**Calculated density of states near the Fermi level and volume per atom for crystals that contain gold**

Calculated density of states near the Fermi level and volume per atom for 12 crystals that contain gold. Method PBE+rVV10L, program VASP.

```
crystal             DOS within 0.2 eV of the Fermi level (states/eV per atom)  volume per atom (Å³)
Cu3Au (Cu3Au type)                                                      0.306                  13.3
AuPd3 (Cu3Au type)                                                      1.280                  15.7
AuPt (R-3m)                                                             0.602                  16.5
AuPt (CsCl type)                                                        0.745                  16.6
Ag3Au (Cu3Au type)                                                      0.311                  17.4
Nb3Au (Pm-3n)                                                           1.438                  17.7
Hf2Au (I4/mmm)                                                          0.360                  20.3
AgAu (NiAs type)                                                        0.281                  20.9
InAu (WC type)                                                          0.398                  23.0
AuSn (NiAs type)                                                        0.327                  23.3
AuSn3 (Cu3Au type)                                                      0.391                  24.5
In2AuSb3 (Imm2)                                                         0.453                  33.6
```

No clear relation between volume per atom and density of states near the Fermi level in this table.